### Table of ionisation energy, band gap and electron affinity for films with (100) faces

For 10 films with (100) faces, the table gives the ionisation energy, band gap and electron affinity. The values come from calculations with PBEsol, carried out in CP2K. The crystal structures had been relaxed beforehand with a different method, HSE06.

| crystal | crystal structure | film | ionisation energy (eV) | band gap (eV) | electron affinity (eV) |
|---|---|---|---|---|---|
| HfO2(100) | P2_1/c | 15.1 Å | 7.477 | 3.752 | 3.7 |
| TeO2(100) | P2_12_12_1 | 6.4 Å | 6.363 | 2.568 | 3.8 |
| TaZn2N3(100) | Cmc2_1 | 9.7 Å | 5.711 | 2.291 | 3.4 |
| SrAlGaSe4(100) | P4/nbm | 11.5 Å | 6.084 | 1.968 | 4.1 |
| Ba2Cu2O3(100) | C2/m | 12.9 Å | 3.399 | 1.667 | 1.7 |
| ZnCd4Te4Se(100) | I-4m2 | 9.0 Å | 5.236 | 1.354 | 3.9 |
| Cd4HgTe4Se(100) | Imm2 | 9.1 Å | 5.256 | 1.269 | 4.0 |
| CdHg2Se2S(100) | Cmc2_1 | 12.8 Å | 5.490 | 0.771 | 4.7 |
| Zn2GeSnAs4(100) | I-4 | 8.6 Å | 4.745 | 0.238 | 4.5 |
| Sr3SiO(100) | Pnma | 3.5 Å | 2.481 | 0.148 | 2.3 |

- On the whole, the crystals with the higher ionisation energy are also those with the larger band gap.
- One exception is CdHg2Se2S(100). Its ionisation energy of 5.490 eV exceeds the 3.399 eV of Ba2Cu2O3(100), but its band gap (0.771 eV) is smaller than that of Ba2Cu2O3(100) (1.667 eV).
- The ionisation energy ranges from 2.481 eV for Sr3SiO(100) to 7.477 eV for HfO2(100).